Selenium-doped crystals: maximum gap near the Fermi level and change in volume per atom

The table lists the maximum gap near the Fermi level and change in volume per atom of 12 selenium-doped crystals, calculated with PBEsol in the unnamed code.

| crystal | crystal structure | defect | max. gap near the Fermi level (eV) | change in volume (%) |
|---|---|---|---|---|
| InN | wurtzite | Se-doped, cell of 48 atoms | 0.3 | 0.087 |
| CdTe | zinc blende | Se-doped, cell of 32 atoms | 0.6 | -1.161 |
| BaSrCd4P4 | C2/m | Se-doped, cell of 30 atoms | 0.7 | 1.509 |
| Cu2SiS3 | Cmc2_1 | Se-doped, cell of 36 atoms | 1.2 | 0.962 |
| WO3 | P4/nmm | Se-doped, cell of 32 atoms | 1.2 | -4.924 |
| LiTaO3 | R3c | Se-doped, cell of 40 atoms | 1.3 | 2.853 |
| Al5GaAs6 | Pmm2 | Se-doped, cell of 48 atoms | 1.3 | 0.187 |
| TaGaO4 | P2/c | Se-doped, cell of 24 atoms | 1.8 | 6.099 |
| SiN2 | Pa-3 | Se-doped, cell of 48 atoms | 2.3 | 2.572 |
| NbInO4 | P2/c | Se-doped, cell of 24 atoms | 2.3 | 6.619 |
| SrAl4O7 | C2/c | Se-doped, cell of 24 atoms | 3.2 | 4.622 |
| Ba3SiO5 | I4/mcm | Se-doped, cell of 36 atoms | 3.4 | 5.602 |

- The maximum gap near the Fermi level ranges from 0.3 eV for Se-doped InN to 3.4 eV for Se-doped Ba3SiO5.
- Maximum gap near the Fermi level and change in volume per atom mostly change together, with larger maximum gaps near the Fermi level going along with larger changes in volume per atom.
- Se-doped WO3 and Se-doped InN go against this. Se-doped WO3 has the larger maximum gap near the Fermi level (1.2 eV against 0.3 eV), yet its change in volume per atom, -4.924 %, is smaller than that of Se-doped InN, 0.087 %.
- Crystals that contain oxygen, 6 in number, average 2.2 eV in maximum gap near the Fermi level, compared with 1.1 eV for the rest.